## Crystals of two elements compared by volume per atom and static permittivity

Below you will find 9 crystals of two elements, each with its volume per atom and static permittivity. These numbers were calculated, not measured: the method is r2SCAN+D3(BJ)-ATM, and the program is the unnamed code.

| crystal | volume per atom (Å³) | static relative permittivity |
|---|---|---|
| ZnTe (zinc blende) | 28.164 | 10.3 |
| AlN (rock salt) | 8.167 | 17.4 |
| CdS (wurtzite) | 25.102 | 8.7 |
| BeTe (zinc blende) | 22.301 | 8.1 |
| SiS2 (P3_221) | 21.222 | 8.3 |
| AlP (zinc blende) | 20.353 | 9.4 |
| SnO2 (P3_221) | 16.046 | 8.0 |
| GeC (P6_3mc) | 11.821 | 10.5 |
| SiO2 (P3_221) | 12.388 | 4.5 |

The static permittivity runs from 4.5 for SiO2 up to 17.4 for AlN. In this table, the volume per atom and the static permittivity are not related in any clear way.